# The maximum atomic spin moments of selected crystals of three elements, as calculated

What follows is a table of maximum atomic spin moments for 12 crystals of three elements, computed with VASP at the r2SCAN level. The calculations start from crystal structures that had previously been relaxed with PBEsol. The column with the mean atomic mass is taken from the formula of each crystal rather than from the calculations.

| crystal | mean atomic mass (u) | max. spin moment of an atom (μB) |
|---|---|---|
| Eu2AgGe (Heusler) | 121 | 6.442 |
| CrCdSe2 (R3m) | 81 | 3.735 |
| VFeRu2 (Heusler) | 77 | 3.301 |
| MnFe3N (P4/mmm) | 47 | 3.011 |
| ErTaO4 (I-4m2) | 69 | 2.902 |
| Fe4CoNi (Pm) | 57 | 2.773 |
| TaMnGe4 (C2/m) | 88 | 2.729 |
| CaMnSi (P4/nmm) | 41 | 2.505 |
| CoNiPd (P3m1) | 75 | 2.025 |
| NiAs2O4 (P4_2/mbc) | 39 | 1.665 |
| TiVO4 (Pmmm) | 27 | 1.084 |
| ZnCuF4 (Cmmm) | 34 | 0.807 |

The maximum atomic spin moment ranges from 0.807 μB for ZnCuF4 up to 6.442 μB for Eu2AgGe. In general, the maximum atomic spin moment follows the mean atomic mass: where the mean atomic mass is higher, the maximum atomic spin moment is usually larger too. Set against MnFe3N, TaMnGe4 breaks the pattern: with 88 u its mean atomic mass is higher than the 47 u of MnFe3N, but with 2.729 μB its maximum atomic spin moment is smaller than the 3.011 μB of MnFe3N. The crystals CoNiPd and Fe4CoNi likewise depart from the tendency. Although CoNiPd has the higher mean atomic mass of the two, 75 u against 57 u for Fe4CoNi, it shows the smaller maximum atomic spin moment, 2.025 μB against 2.773 μB.